**Computed band gaps across crystals of space group I-4**

Here are 9 crystals of space group I-4, with their band gaps as calculated with PBE using VASP. Before these calculations, the crystal structures had been relaxed with PBEsol. Mean atomic mass comes straight from the formula rather than from the calculations.

| crystal | mean atomic mass (u) | band gap (eV) |
|---|---|---|
| ZrHf2TiSe8 | 94 | 0.2 |
| Cu2GePbSe4 | 90 | 0.0 |
| GaInCu2Se4 | 78 | 0.0 |
| VGaSe4 | 73 | 0.0 |
| ZrHfGe2O8 | 45 | 4.1 |
| Al2GaInN4 | 37 | 2.1 |
| Al4As3PO16 | 26 | 4.5 |
| Al4AsP3O16 | 22 | 5.0 |
| BPO4 | 18 | 7.4 |

Split the table in two. The 4 crystals that contain oxygen average 5.2 eV in band gap, the remainder 0.5 eV. As a rule, the mean atomic mass falls as the band gap rises in this table. The tendency has exceptions, among them ZrHf2TiSe8 and GaInCu2Se4. Although the band gap of ZrHf2TiSe8 is larger, at 0.2 eV against 0.0 eV, its mean atomic mass is higher: 94 u against 78 u.